# Crystals of space group Cmmm and their calculated mean nearest-neighbour distance, density, band gap and lattice parameter b

The following data cover 7 crystals of space group Cmmm. For each crystal they give the mean nearest-neighbour distance, density, band gap and lattice parameter b, calculated with SCAN in GPAW 26.7.0.

| crystal | mean nearest-neighbour distance (Å) | density (g/cm³) | band gap (eV) | b (Å) |
|---|---|---|---|---|
| SiGeO4 | 1.807 | 5.3 | 3.8 | 6.11 |
| TiSiO4 | 1.823 | 4.2 | 1.5 | 6.29 |
| SnSiO4 | 1.836 | 5.9 | 3.1 | 6.41 |
| HfSiO4 | 1.848 | 7.4 | 2.5 | 6.51 |
| ZrHfO4 | 2.085 | 7.3 | 4.2 | 6.85 |
| WMo | 2.720 | 14.9 | 0.0 | 4.46 |
| NbMo | 2.754 | 9.5 | 0.0 | 4.61 |

The mean nearest-neighbour distance ranges from 1.807 Å for SiGeO4 to 2.754 Å for NbMo. In most cases, a higher density goes with a larger mean nearest-neighbour distance. SiGeO4 runs against this tendency when compared with TiSiO4. Its density is higher, with 5.3 g/cm³ as opposed to 4.2 g/cm³. Its mean nearest-neighbour distance, however, is smaller, with 1.807 Å as opposed to 1.823 Å.